### Table of electron affinity, minimum direct gap and ionisation energy: films with (010) faces

The following table holds 15 films with (010) faces together with their electron affinity, minimum direct gap and ionisation energy, all calculated by me with revPBE in SIESTA 5.4.2. All structures were first relaxed with PBEsol, and I used them as they were.

| crystal | crystal structure | film | electron affinity (eV) | minimum direct gap (eV) | ionisation energy (eV) |
|---|---|---|---|---|---|
| La2MgTiO6(010) | P2_1/c | 8.4 Å | 2.5 | 3.1 | 5.582 |
| Y3AlO6(010) | Cm | 5.2 Å | 1.3 | 3.1 | 4.369 |
| YSc2AlN4(010) | Cm | 6.3 Å | 1.6 | 1.8 | 3.250 |
| Li2TiO3(010) | C2/c | 12.8 Å | 4.2 | 1.9 | 6.151 |
| Al2GaIn3As3P3(010) | Cm | 18.4 Å | 3.9 | 1.5 | 5.034 |
| Ca2CuO3(010) | Immm | 7.6 Å | 3.0 | 0.6 | 3.566 |
| Si3Ge(010) | Cc | 6.7 Å, H-capped | 3.5 | 1.0 | 4.191 |
| Na2LiN3O6(010) | Imm2 | 10.3 Å | 2.6 | 2.5 | 4.933 |
| ScAlN2(010) | C2/m | 4.5 Å | 3.0 | 0.5 | 3.413 |
| HfTiO4(010) | P2_12_12 | 10.2 Å | 3.5 | 2.9 | 6.461 |
| Si4GeC3(010) | Cm | 8.0 Å | 4.1 | 0.9 | 4.627 |
| Ag2Te(010) | P2_1/c | 4.4 Å | 3.5 | 0.5 | 3.987 |
| AlGaInAs3(010) | Cm | 8.2 Å | 3.7 | 1.4 | 4.934 |
| Pb5Te3Se2(010) | C2/m | 6.3 Å | 3.1 | 1.1 | 4.254 |
| CsPbI3(010) | Pnma | 7.1 Å | 3.1 | 2.6 | 5.665 |

I find the highest ionisation energy for HfTiO4(010) (6.461 eV) and the lowest for YSc2AlN4(010) (3.250 eV). Crystals with a higher ionisation energy mostly have a larger minimum direct gap as well. One counterexample is Si4GeC3(010) compared with YSc2AlN4(010). Its ionisation energy is higher (4.627 eV versus 3.250 eV), while its minimum direct gap is smaller (0.9 eV versus 1.8 eV). Comparing Li2TiO3(010) with Y3AlO6(010) gives another exception: although Li2TiO3(010) has the higher ionisation energy, 6.151 eV against 4.369 eV, its minimum direct gap (1.9 eV) is smaller than that of Y3AlO6(010) (3.1 eV). The 3 crystals that contain titanium have a mean ionisation energy of 6.065 eV. For the others the mean is 4.352 eV.